# Minimum optical phonon frequency and mean nearest-neighbour distance of crystals of space group P-3m1 from calculation

Calculated minimum optical phonon frequency and mean nearest-neighbour distance of 11 crystals of space group P-3m1 are collected in the table. All values were obtained with SevenNet-l3i5+D3(BJ) in SevenNet.

| crystal | min. optical phonon at Γ (cm⁻¹) | mean nearest-neighbour distance (Å) |
|---|---|---|
| ZnB2I8 | -43 | 2.296 |
| Rb2PtGe2 | -61 | 2.731 |
| Zn2Al2Se5 | -74 | 2.443 |
| ScAlCu2O4 | 57 | 1.889 |
| Al2Cd2Se5 | 35 | 2.502 |
| ZrHfS4 | 32 | 2.551 |
| CeCuSnH | 79 | 2.174 |
| ScInCu2O4 | 42 | 1.915 |
| ScGaCu2O4 | 49 | 1.894 |
| Li2HfN2 | 246 | 2.083 |
| Mg2GeO4 | 115 | 1.859 |

Rb2PtGe2 has the largest mean nearest-neighbour distance in the table, and Mg2GeO4 has the smallest mean nearest-neighbour distance. Crystals with a larger mean nearest-neighbour distance tend to have a lower minimum optical phonon frequency. The trend does not hold for Li2HfN2 and ScAlCu2O4. Although the mean nearest-neighbour distance of Li2HfN2 is larger (2.083 Å compared with 1.889 Å), its minimum optical phonon frequency is higher, at 246 cm⁻¹ against 57 cm⁻¹. In the series ScAlCu2O4 1.889 Å, ScGaCu2O4 1.894 Å, ScInCu2O4 1.915 Å, the mean nearest-neighbour distance rises at each step down the group.

Negative entries in the table denote imaginary phonon frequencies, which indicate that the structure is not stable in this form.